The table lists the volume per atom and band gap of 16 crystals of four elements. All values were calculated with r2SCAN+D3(BJ) in the unnamed code.

| crystal | volume per atom (Å³) | band gap (eV) |
|---|---|---|
| ZnBeTeSe (Ima2) | 22.3 | 2.0 |
| Ga3BSb2N2 (Pm) | 16.8 | 0.0 |
| H2C4SN (P2_1/c) | 11.5 | 3.1 |
| Hf2Sn2SeS7 (P3m1) | 23.1 | 1.0 |
| KInP2S7 (C2) | 24.6 | 2.5 |
| Li3AlGa2O6 (Cm) | 10.3 | 1.8 |
| Zr2Sn2SeS7 (P3m1) | 23.3 | 1.0 |
| Si2GeSn3N8 (Cm) | 10.9 | 1.7 |
| Li6Si2SnF18 (P3) | 10.0 | 7.1 |
| Li6SiSn2F18 (P3) | 10.6 | 6.7 |
| ZnBeTeSe (I-4m2) | 22.3 | 2.1 |
| Al3BSb2N2 (Pm) | 16.5 | 0.0 |
| Ti2Sn2SeS7 (P3m1) | 21.5 | 0.3 |
| Re2Mo2SeS7 (P3m1) | 18.2 | 0.0 |
| H2C11OF4 (P-1) | 10.5 | 1.9 |
| In3BSb2N2 (Pm) | 20.6 | 0.0 |

These data show no clear trend of band gap with volume per atom. Li6SiSn2F18 and H2C11OF4 match closely in volume per atom (10.6 Å³, 10.5 Å³). Their band gap values of 6.7 eV and 1.9 eV do not.